This entry covers 17 crystals that contain indium. Their band gap and elastic constant C44 come from LDA calculations run in CP2K 2026.2.

\begin{tabular}{lrrr}
\hline
crystal & structure & band gap (eV) & C44 (GPa) \\
\hline
ScAlIn2O6 & P-6m2 & 2.26 & 85.42 \\
InC & rock salt & 0.00 & 60.44 \\
CaIn2O4 & spinel & 2.03 & 58.85 \\
GaIn2AsP2 & I-4m2 & 0.34 & 46.02 \\
GaIn2As2P & I-4m2 & 0.00 & 45.29 \\
Al2InAs2N & I-4m2 & 0.00 & 41.98 \\
In4As3P & P-43m & 0.00 & 38.39 \\
InAs & zinc blende & 0.00 & 36.99 \\
AlInAs2 & R3m & 0.55 & 30.17 \\
InTlS2 & P6\_3/mmc & 0.00 & 28.25 \\
GaIn2As3 & P3m1 & 0.00 & 28.08 \\
AlIn2Sb2N & I-4m2 & 0.00 & 27.68 \\
GaInS2 & R3m & 0.82 & 11.75 \\
In2S3 & P-3m1 & 0.27 & 10.48 \\
NaInI4 & P3m1 & 0.00 & 9.76 \\
NaInTe2 & I4/mcm & 0.44 & 9.63 \\
InAgSe2 & P3m1 & 0.00 & 9.22 \\
\hline
\end{tabular}

In this table, the elastic constant C44 and the band gap show no clear relation. Splitting the table helps here: 3 crystals contain sulfur, with a mean elastic constant C44 of 16.83 GPa, against 37.71 GPa for the others. The elastic constant C44 ranges from 9.22 GPa for InAgSe2 up to 85.42 GPa for ScAlIn2O6.